# Volume per atom, maximum zone-centre phonon frequency without LO shift, elastic constant C33 and density of crystals of space group P-4m2

For each of 8 crystals of space group P-4m2 the table gives volume per atom, maximum zone-centre phonon frequency without LO shift, elastic constant C33 and density from PET-OMat-S calculations run in UPET.

```
crystal     volume per atom (Å³)  max. phonon at Γ, no LO shift (cm⁻¹)  C33 (GPa)  density (g/cm³)
MoSiC2                    11.720                                   685     358.11            5.244
TiAl3Co3W                 13.331                                   393     193.23            7.621
Ni2PBr                    17.532                                   460     169.32            5.405
GeSn4C3                   19.289                                   542     116.37            6.279
LuMgGa3In3                21.930                                   182      75.13            7.126
MgZn3Se4                  24.436                                   319      73.85            4.556
Li2VTe2                   26.688                                   327      33.82            3.982
Al2GaTlSb4                32.224                                   309      61.00            5.250
```

In this table, a larger volume per atom usually comes with a lower elastic constant C33. An exception: Al2GaTlSb4 has a larger volume per atom than Li2VTe2 (32.224 Å³ against 26.688 Å³), yet its elastic constant C33 is higher (61.00 GPa against 33.82 GPa).